Crystals that contain zinc: band gap and effective hole mass

This table covers 6 crystals that contain zinc. It gives their band gap and effective hole mass, calculated with vdW-DF-C09. The program was SIESTA 5.4.2. The atomic positions and cells were relaxed with r2SCAN before this step. The mean atomic mass is not a calculated result. It follows from the formula.

```
crystal              mean atomic mass (u)  band gap (eV)  hole mass (mₑ)
MgZnCdO3 (Cmc2_1)                    41.7            1.0             0.7
MgZn7O8 (Cm)                         38.1            1.2             0.6
MgZnSe2 (P3m1)                       61.9            1.8             0.4
MgZn3S4 (Pm)                         43.6            2.5             0.5
Zn4Si3GeN8 (P-4)                     33.2            3.1             1.3
Mg3ZnSi2Ge2O12 (P1)                  26.6            3.1             2.4
```

The largest effective hole mass belongs to Mg3ZnSi2Ge2O12, at 2.4 mₑ. The smallest effective hole mass belongs to MgZnSe2, at 0.4 mₑ. In most cases a larger effective hole mass goes with a lower mean atomic mass. This is a tendency, not a law. Not every pair fits. For MgZnCdO3 the effective hole mass is 0.7 mₑ and the mean atomic mass is 41.7 u. For MgZn7O8 they are 0.6 mₑ and 38.1 u. The mean atomic mass of MgZnCdO3 is higher, although its effective hole mass is larger.